Let us work through a set of 11 crystals of space group I-4m2. Their mean nearest-neighbour distance and band gap were calculated with SIESTA at the PW91 level and are listed below. Note the difference in kind here: the mean atomic mass comes from the formula alone, not from the calculations.

| crystal | mean atomic mass (u) | mean nearest-neighbour distance (Å) | band gap (eV) |
|---|---|---|---|
| ZrTiO4 | 34 | 1.999 | 2.18 |
| TiSiO4 | 23 | 1.817 | 2.08 |
| Sc5Al2N7 | 27 | 2.042 | 1.92 |
| Sc5In2N7 | 39 | 2.126 | 1.71 |
| Si9Ge | 33 | 2.387 | 0.57 |
| Si9Sn | 37 | 2.412 | 0.32 |
| CdHg4Te5 | 155 | 2.874 | 0.00 |
| GeSb2Se4 | 90 | 2.858 | 0.00 |
| AlIn2SbAs2 | 88 | 2.642 | 0.00 |
| Li2NiAuO4 | 42 | 2.036 | 0.00 |
| MnCoCu2O4 | 38 | 2.019 | 0.00 |

Now compare band gap with mean atomic mass. On the whole, the crystals with a larger band gap are the ones whose mean atomic mass is lower. A departure from this is found for ZrTiO4 and Sc5Al2N7. Although the band gap of ZrTiO4 is larger (2.18 eV versus 1.92 eV), its mean atomic mass is higher (34 u versus 27 u). Here is one more exception to the tendency. Compare Sc5In2N7 (band gap: 1.71 eV, mean atomic mass: 39 u) with Si9Sn (band gap: 0.32 eV, mean atomic mass: 37 u). Of the two, Sc5In2N7 has the larger band gap, but its mean atomic mass is higher.

These calculations say nothing about whether each crystal can be made, and a few exist only on paper.